## Change in volume per atom and distance to the site's neighbours for a set of point defects in crystals that contain titanium

The table below lists the change in volume per atom and distance to the site's neighbours of 12 point defects in crystals that contain titanium, as calculated with GFN1-xTB in tblite.

\begin{tabular}{lrrrr}
\hline
crystal & crystal structure & defect & change in volume (\%) & mean distance to neighbours (Å) \\
\hline
Ti & hcp & Ir-doped, cell of 36 atoms & -1.07 & 2.91 \\
Ti2CuS4 & spinel & In-doped, cell of 28 atoms & -1.53 & 2.48 \\
Ti8C5 & R-3m & Ge-doped, cell of 26 atoms & 4.40 & 2.46 \\
HfTi4N5 & R-3m & Pb-doped, cell of 40 atoms & 1.40 & 2.39 \\
Ti6CN5 & C2/m & P-doped, cell of 24 atoms & 5.55 & 2.33 \\
Ti3CN2 & C2/m & F-doped, cell of 36 atoms & 1.22 & 2.25 \\
Ti2O & CdI2 type & 12.5\% W & -4.66 & 2.23 \\
Ti2CN & Pmm2 & 12.5\% O & -0.11 & 2.21 \\
Ti2N & rutile & 12.5\% Hf & 1.69 & 2.20 \\
TiC & rock salt & B-doped, cell of 54 atoms & 0.44 & 2.18 \\
Ti7CN6 & R-3m & 16.7\% O & 1.43 & 2.17 \\
TiN & rock salt & Zr-doped, cell of 32 atoms & -0.21 & 2.15 \\
\hline
\end{tabular}

The largest change in volume per atom in the table belongs to P-doped Ti6CN5 (5.55 %), the smallest to Ti2O with 12.5% W (−4.66 %). No consistent relation between the change in volume per atom and the distance to the site's neighbours can be seen in these data. Averaged over the 6 crystals that contain carbon, the change in volume per atom is 2.15 %. For the others it is −0.73 %.